Using the unnamed code with PBEsol, the Poisson's ratio, longitudinal speed of sound and elastic constant C13 were calculated for 14 crystals that contain zinc. The table below shows what came out.

```
crystal     structure  Poisson's ratio  longitudinal speed of sound (km/s)  C13 (GPa)
Zn6TeSeS4        P3m1             0.31                               4.809         41
Y3Zn2Cu        P4/mmm             0.29                               4.385         52
Zn2Hg2SeS3       P3m1             0.35                               3.811         45
Zn2CdO3        P6_3mc             0.39                               5.152        101
Mg2ZnCdO4      P4/mmm             0.29                               6.822        112
Zn5Cd2Te7         R3m             0.31                               3.561         28
HgZnTe2           R3m             0.33                               3.143         30
HfZn2Ga        P4/mmm             0.24                               4.672         74
ZnCu2SiSe4        I-4             0.32                               4.630         61
ZnGa2SnN4       I-42m             0.29                               6.606        136
NaZnAs         P4/nmm             0.26                               4.027         21
Zn2TeSe           R3m             0.30                               4.032         33
ZnGeN2            R3m             0.29                               6.700         84
ZnNiAg2        P4/mmm             0.33                               4.625        119
```

There is a tendency in the table: where the longitudinal speed of sound is higher, the elastic constant C13 is usually higher as well. It is a tendency, not a strict law, so some crystals may not follow it. Zn6TeSeS4 does not follow this pattern. Its longitudinal speed of sound of 4.809 km/s is higher than the 4.625 km/s of ZnNiAg2, yet its elastic constant C13, 41 GPa, is lower than that of ZnNiAg2 (119 GPa). We find another exception in Mg2ZnCdO4 and ZnGa2SnN4. Although the longitudinal speed of sound is higher for Mg2ZnCdO4 (6.822 km/s) than for ZnGa2SnN4 (6.606 km/s), the elastic constant C13 of Mg2ZnCdO4, 112 GPa, is lower than that of ZnGa2SnN4, which is 136 GPa. The elastic constant C13 spans a range from 21 GPa for NaZnAs up to 136 GPa for ZnGa2SnN4. These are the lowest and highest values in the table. We can split the table into two groups. The 4 crystals that contain tellurium have an average elastic constant C13 of 33 GPa, and the other crystals average 80 GPa. We should add that whether every one of these crystals can be made is not something these calculations reveal. Some of them are only on paper.